# The effective electron mass, minimum direct gap and mean nearest-neighbour distance of crystals that contain sodium

The following table presents calculated values of the effective electron mass, minimum direct gap and mean nearest-neighbour distance for 8 crystals that contain sodium. The calculations were performed in GPAW with PBE+D3(BJ).

| crystal | structure | electron mass (mₑ) | minimum direct gap (eV) | mean nearest-neighbour distance (Å) |
|---|---|---|---|---|
| Na2Cd3Te4 | P-43m | 0.11 | 1.027 | 2.8945 |
| NaBiAsBr | R3m | 0.31 | 1.027 | 2.8251 |
| NaS | P6_3/mmc | 0.49 | 1.260 | 2.5067 |
| NaBiO2 | P4mm | 0.31 | 1.269 | 2.2451 |
| Na2O | antifluorite | 0.33 | 2.143 | 2.3768 |
| Na2CaH2Cl2 | P4/mmm | 0.62 | 2.671 | 2.5112 |
| Na2SO4 | Fddd | 0.52 | 5.241 | 1.7358 |
| NaBF4 | Cmcm | 0.63 | 8.274 | 1.5608 |

As a general tendency, rather than a rule, the crystals with a larger effective electron mass are also those with a larger minimum direct gap. Compared with NaBiO2, NaS has the larger effective electron mass (0.49 mₑ against 0.31 mₑ) and nevertheless the smaller minimum direct gap (1.260 eV against 1.269 eV), contrary to the tendency. Although the effective electron mass of Na2CaH2Cl2 (0.62 mₑ) is close to that of NaBF4 (0.63 mₑ), the two differ markedly in minimum direct gap, with 2.671 eV and 8.274 eV.